Density and volume per atom of crystals of the WC type

This entry lists 9 crystals of the WC type together with their density and volume per atom, which I obtained from SevenNet-l3i5 calculations in SevenNet. Unlike the other columns, the mean atomic mass needs no calculation, since the formula fixes it.

<table>
<tr><th>crystal</th><th>mean atomic mass (u)</th><th>density (g/cm³)</th><th>volume per atom (Å³)</th></tr>
<tr><td>MoN</td><td>55</td><td>8.9</td><td>10.3</td></tr>
<tr><td>CoNi</td><td>59</td><td>9.1</td><td>10.8</td></tr>
<tr><td>MnNi</td><td>57</td><td>8.7</td><td>10.8</td></tr>
<tr><td>FeCo</td><td>57</td><td>8.6</td><td>11.0</td></tr>
<tr><td>TiCo</td><td>53</td><td>6.5</td><td>13.6</td></tr>
<tr><td>CoPt</td><td>127</td><td>15.4</td><td>13.7</td></tr>
<tr><td>AlRu</td><td>64</td><td>7.4</td><td>14.3</td></tr>
<tr><td>MoP</td><td>63</td><td>7.2</td><td>14.6</td></tr>
<tr><td>MoAs</td><td>85</td><td>8.6</td><td>16.4</td></tr>
</table>

MoAs has the largest volume per atom in the table, 16.4 Å³, and MoN the smallest, 10.3 Å³. Crystals with a larger volume per atom mostly have a higher mean atomic mass as well, though not without exceptions. An exception I find is TiCo, whose volume per atom (13.6 Å³) is larger than that of CoNi (10.8 Å³) while its mean atomic mass (53 u) is lower than that of CoNi (59 u). The volume per atom grows steadily along MoN 10.3 Å³, MoP 14.6 Å³, MoAs 16.4 Å³. TiCo and CoPt are almost equal in volume per atom, at 13.6 Å³ and 13.7 Å³. Their mean atomic masses, 53 u and 127 u, are not.